**Properties of point defects in crystals that contain titanium: maximum shift of a host atom, outward shift of the neighbours and gap between filled and empty levels**

Listed here are 11 point defects in crystals that contain titanium together with their maximum shift of a host atom, outward shift of the neighbours and gap between filled and empty levels. All values were obtained from PBEsol calculations carried out in VASP 6.6.1.

```
crystal     crystal structure                                                             defect  max. shift of a host atom (Å)  mean outward shift of neighbours (Å)  gap between filled and empty levels (eV)
ZrHfTi2O8                  P2                  Zr-on-Ti antisite (site 2 of 2), cell of 24 atoms                          0.154                                  0.09                                      3.05
ZrHf2TiO8                  P2                  Ti-on-Hf antisite (site 2 of 2), cell of 36 atoms                          0.111                                 −0.08                                      2.67
Ba2TiSnO6               Fm-3m                                Sn-on-Ti antisite, cell of 40 atoms                          0.058                                  0.06                                      2.62
Ba2SrTi3O9               Amm2                  Sr-on-Ba antisite (site 1 of 2), cell of 30 atoms                          0.047                                 −0.02                                      1.99
TiO2                   P6_422                                       Ti vacancy, cell of 26 atoms                          1.200                                 −0.03                                      0.34
PbTiO3                   P4mm                         O vacancy (next to 2 Ti), cell of 29 atoms                          0.166                                  0.12                                      0.19
Hf2TiSiO8                Cmm2                          O vacancy (site 2 of 4), cell of 23 atoms                          0.321                                  0.06                                      0.10
Ti2Pt2SiGe                R3m  Ti-on-Pt antisite (next to 3 Ge, 1 Si and 4 Ti), cell of 24 atoms                          0.038                                  0.00                                      0.00
TiSiC2                    R3m                                       Ti vacancy, cell of 27 atoms                          0.204                                  0.03                                      0.00
BaTiO3                    R3m                                       Ba vacancy, cell of 34 atoms                          0.080                                  0.04                                      0.00
TiZn                CsCl type                                       Zn vacancy, cell of 31 atoms                          0.130                                 −0.13                                      0.00
```

The outward shift of the neighbours and the gap between filled and empty levels of these crystals show no evident connection. Taken as a group, the 8 crystals that contain oxygen average 1.37 eV in gap between filled and empty levels. The others average 0.00 eV.